Crystals of space group Imm2: Young's modulus, minimum optical phonon frequency and bulk modulus

For 14 crystals of space group Imm2, Young's modulus, minimum optical phonon frequency and bulk modulus were calculated with PET-OMat-S using UPET. The results are given below.

| crystal | Young's modulus (GPa) | min. optical phonon at Γ (cm⁻¹) | bulk modulus (GPa) |
|---|---|---|---|
| TaNb2CN2 | 378 | 112.2 | 291.06 |
| CoNi2Pt2 | 219 | 92.1 | 202.79 |
| GaFe2N3 | 169 | 150.0 | 180.21 |
| Si7GeC6 | 336 | 116.9 | 173.92 |
| VZnNi | 138 | 152.3 | 161.16 |
| TaSi2Ge2C | 96 | 41.9 | 103.70 |
| Al3In2AsP4 | 98 | 60.4 | 69.70 |
| Al7Sb4P3 | 84 | 46.2 | 60.02 |
| Mn2HgS3 | 44 | 36.5 | 54.73 |
| Al3Sb2As | 79 | 65.5 | 53.57 |
| AlGa4Sb5 | 73 | 48.2 | 46.51 |
| Cd5Se4S | 42 | 34.1 | 45.98 |
| Zn4CdTe4Se | 52 | 38.7 | 42.52 |
| Li2GeTe3 | 19 | 32.6 | 22.17 |

The highest minimum optical phonon frequency in the table belongs to VZnNi (152.3 cm⁻¹), the lowest to Li2GeTe3 (32.6 cm⁻¹). A higher minimum optical phonon frequency mostly goes with a higher Young's modulus in this table. Compared with TaNb2CN2, VZnNi has a higher minimum optical phonon frequency (152.3 cm⁻¹ against 112.2 cm⁻¹) but a lower Young's modulus (138 GPa against 378 GPa), contrary to the tendency.